The table below lists the band gaps of 14 crystals of two elements, calculated with mBJ in VASP. Structural relaxation was carried out separately, with PBEsol, before the present calculations. The mean atomic mass listed in the table is not a calculated result. It follows directly from the chemical formula.

| crystal | structure | mean atomic mass (u) | band gap (eV) |
|---|---|---|---|
| RuGe | P2_13 | 87 | 0.2 |
| Sc4C3 | R-3m | 31 | 0.7 |
| CdO | rock salt | 64 | 1.4 |
| WO3 | ReO3 type | 58 | 1.6 |
| ZrSe2 | P2_1/c | 83 | 0.6 |
| Te5Se | P1 | 119 | 0.2 |
| Na2S | Pnma | 26 | 4.8 |
| MgF2 | fluorite | 21 | 10.1 |
| ZnO | wurtzite | 41 | 2.6 |
| Ga2O3 | C2/m | 37 | 4.5 |
| NiF2 | rutile | 32 | 6.3 |
| Al2Ru | I4/mmm | 52 | 0.0 |
| SiGe9 | R3m | 68 | 0.9 |
| Na3Sb | P6_3/mmc | 48 | 1.7 |

Of the crystals in the table, MgF2 has the largest band gap (10.1 eV) and Al2Ru the smallest (0.0 eV). On the whole, the band gap is smaller where the mean atomic mass is higher, though the tendency is not strict. Na3Sb and Sc4C3 run against this tendency. Na3Sb has the higher mean atomic mass of the two (48 u against 31 u), yet its band gap is larger (1.7 eV against 0.7 eV).